Calculated elastic constant C12, elastic constant C44 and maximum zone-centre phonon frequency without LO shift of crystals of space group R3m

Here we collect 11 crystals of space group R3m together with their elastic constant C12, elastic constant C44 and maximum zone-centre phonon frequency without LO shift. Every value was calculated with PET-MAD-S 1.6, using UPET.

```
crystal     C12 (GPa)  C44 (GPa)  max. phonon at Γ, no LO shift (cm⁻¹)
NbAlC           100.1      101.1                                 623.4
MgPbSeS          36.3       38.3                                 230.3
PdPtTe2          71.5       23.9                                 190.8
VAlGe2           82.5       13.0                                 322.6
Al4InAs3P2       43.5       33.9                                 441.6
In2SbAs          33.1       19.3                                 203.7
YSc2In2N5       103.3       89.7                                 655.6
ZrMoSiC         124.2      106.6                                 623.2
Al2In3Sb4P       32.8       21.6                                 352.5
AlGaSbP          41.0       28.0                                 380.2
Cd2Hg5S7         48.1       10.0                                 285.3
```

Crystals with a higher maximum zone-centre phonon frequency without LO shift mostly have a higher elastic constant C44 as well. VAlGe2 and PdPtTe2 go against the tendency. Although the maximum zone-centre phonon frequency without LO shift of VAlGe2 is higher (322.6 cm⁻¹ versus 190.8 cm⁻¹), its elastic constant C44 is lower than that of PdPtTe2 (13.0 GPa versus 23.9 GPa). Al2In3Sb4P and MgPbSeS also go against the tendency. Although Al2In3Sb4P has the higher maximum zone-centre phonon frequency without LO shift (352.5 cm⁻¹ compared with 230.3 cm⁻¹), its elastic constant C44 (21.6 GPa) is lower than that of MgPbSeS (38.3 GPa). The maximum zone-centre phonon frequency without LO shift is highest for YSc2In2N5, at 655.6 cm⁻¹, and lowest for PdPtTe2, at 190.8 cm⁻¹.